For 10 films with (100) faces, ionisation energy and minimum direct gap were calculated with r2SCAN+D3(BJ)-ATM, using the unnamed plane-wave code.

\begin{tabular}{lrrrr}
\hline
crystal & crystal structure & film & ionisation energy (eV) & minimum direct gap (eV) \\
\hline
Sr2ZnCu2S2O2(100) & I4/mmm & 4.0 Å & 2.0 & 0.39 \\
Ba2ZrO4(100) & I4/mmm & 4.2 Å & 4.0 & 3.28 \\
AgSbS(100) & Pnma & 6.2 Å & 4.9 & 1.14 \\
MgGeN2(100) & Pna2\_1 & 8.3 Å & 5.0 & 1.78 \\
Al2GaInN4(100) & I-4 & 6.8 Å & 5.1 & 0.69 \\
Ag3AsS4(100) & Pmn2\_1 & 15.5 Å & 5.9 & 1.35 \\
HfO2(100) & P4\_2/nmc & 14.4 Å & 6.0 & 4.41 \\
MgH2(100) & rutile & 20.1 Å & 6.4 & 4.25 \\
SrCl2(100) & Pnnm & 16.5 Å & 7.7 & 5.77 \\
SiGeO4(100) & Cmmm & 9.2 Å & 8.2 & 3.45 \\
\hline
\end{tabular}

A higher ionisation energy is mostly found in crystals whose minimum direct gap is larger. Ba2ZrO4(100) does not fit this trend. Its minimum direct gap is larger than that of Al2GaInN4(100) (3.28 eV against 0.69 eV), yet its ionisation energy is lower (4.0 eV against 5.1 eV).